Worked example: change in volume per atom and distance to the site's neighbours of point defects in crystals that contain antimony

Consider the 6 point defects in crystals that contain antimony in the table below, whose change in volume per atom and distance to the site's neighbours have been obtained from WC calculations run in GPAW.

| crystal | crystal structure | defect | change in volume (%) | mean distance to neighbours (Å) |
|---|---|---|---|---|
| CaSb2O6 | P-31m | 16.7% N | 1.657 | 2.07 |
| InSb | I-4m2 | 25% Pb, +1.5% biaxial strain in the (001) plane | 3.741 | 2.97 |
| CsSbO3 | cubic perovskite | 25% Sn | 1.036 | 2.13 |
| AlGa5Sb3P3 | P3m1 | 20% Ge | 0.972 | 2.50 |
| GaInSb2 | P3m1 | 25% Se | -1.831 | 2.64 |
| Al2SbAs | P3m1 | 16.7% Zn | -0.893 | 2.49 |

The distance to the site's neighbours ranges from 2.07 Å for CaSb2O6 with 16.7% N up to 2.97 Å for InSb with 25% Pb. Sorting the crystals by distance to the site's neighbours leaves the change in volume per atom scattered, so within this table the two are not clearly related.